### Lattice parameter b and lattice parameter a of crystals of space group Immm that contain carbon

The table below lists the lattice parameter b and lattice parameter a of 8 crystals of space group Immm that contain carbon, which I calculated with PBE in SIESTA 5.4.2.

```
crystal     b (Å)  a (Å)
ZrHf2C3    4.6758  3.306
Ti2Nb3CN4  4.3656  3.084
LiC        4.8552  3.615
Zr2Nb3CN4  4.4879  3.198
Ti2VC3     4.2748  3.023
Zr3CN2     4.6371  3.284
Nb3V2CN4   4.3240  3.050
Hf2Nb3CN4  4.4583  3.178
```

If I list the crystals in order of lattice parameter b, the list is also in order of lattice parameter a, from start to end. Averaged over the 4 crystals that contain niobium, the lattice parameter a is 3.127 Å, against 3.307 Å for the rest. LiC has the largest lattice parameter a in the table, at 3.615 Å, and Ti2VC3 the smallest lattice parameter a, at 3.023 Å.